Computed values: density, volume per atom and density of states near the Fermi level of elemental crystals

The table lists the density, volume per atom and density of states near the Fermi level of 7 elemental crystals. All values were calculated with r2SCAN in VASP 6.6.1.

```
crystal  structure  density (g/cm³)  volume per atom (Å³)  DOS within 0.2 eV of the Fermi level (states/eV per atom)
Li             hcp            0.557                 20.70                                                        0.4
Mg            R-3m            1.797                 22.46                                                        0.4
Te           Pm-3m            6.529                 32.45                                                        0.5
Nb           Pm-3n            8.361                 18.45                                                        1.4
Ce             hcp            9.415                 24.71                                                        2.3
Pd          I4/mmm           11.699                 15.10                                                        1.4
W             Ibam           18.653                 16.37                                                        0.9
```

Crystals with a higher density mostly have a higher density of states near the Fermi level as well. Check W and Ce for yourself. W has the higher density (18.653 g/cm³, against 9.415 g/cm³ for Ce), yet its density of states near the Fermi level (0.9 states/eV per atom) is lower than that of Ce (2.3 states/eV per atom).